## Crystals of space group Pmm2: mean nearest-neighbour distance, formation energy, shear modulus and bulk modulus

This entry collects mean nearest-neighbour distance, formation energy, shear modulus and bulk modulus for 17 crystals of space group Pmm2. None of the values is measured: I calculated all of them in MACE 0.3.16 with MACE-MPA-0.

\begin{tabular}{lrrrr}
\hline
crystal & mean nearest-neighbour distance (Å) & formation energy (eV/atom) & shear modulus (GPa) & bulk modulus (GPa) \\
\hline
AlGa3Bi3P & 2.637 & -0.0435 & 16.94 & 47.0 \\
GaIn3SbAs3 & 2.630 & -0.2056 & 20.85 & 49.5 \\
NaAgGeO3 & 1.928 & -1.3492 & 21.92 & 56.1 \\
AlAg6Pb & 2.893 & 0.0185 & 16.66 & 66.5 \\
Al3SbAsP & 2.443 & -0.3932 & 34.42 & 73.8 \\
CoAg2Sn & 2.806 & 0.1841 & 25.10 & 92.3 \\
SrCaZr2O6 & 2.146 & -3.3303 & 45.16 & 120.1 \\
ZrPtSiGe & 2.608 & -0.6410 & 53.71 & 124.7 \\
Zr3Co2Ni2Si5 & 2.431 & -0.5018 & 45.19 & 145.6 \\
Ti3Co2Ni2Si5 & 2.366 & -0.5190 & 49.59 & 147.8 \\
CrFeCoNi & 2.471 & 0.0555 & 91.65 & 172.2 \\
Hf2SN & 2.409 & -1.3134 & 86.44 & 184.3 \\
TiTaAl4Co6 & 2.514 & -0.5091 & 79.24 & 193.1 \\
Hf3Si2GeSn2O16 & 1.901 & -2.6432 & 102.14 & 204.8 \\
TaPtIrW & 2.774 & -0.4291 & 114.90 & 299.5 \\
NbVN2 & 2.143 & -0.9449 & 127.00 & 313.8 \\
CrMoN2 & 2.091 & -0.3946 & 163.96 & 345.8 \\
\hline
\end{tabular}

- The highest shear modulus in the table belongs to CrMoN2 (163.96 GPa), the lowest to AlAg6Pb (16.66 GPa).
- I see a general tendency for the shear modulus to be higher in crystals whose bulk modulus is higher.
- The shear modulus of AlAg6Pb is lower than that of GaIn3SbAs3 (16.66 GPa against 20.85 GPa), even though AlAg6Pb has the higher bulk modulus (66.5 GPa against 49.5 GPa).
- Likewise, TiTaAl4Co6 runs against the tendency when set beside CrFeCoNi: its bulk modulus is higher (193.1 GPa against 172.2 GPa), while its shear modulus is lower (79.24 GPa against 91.65 GPa).

Not all of these crystals need be possible to make, and calculations of this kind cannot settle the question. Some exist only on paper.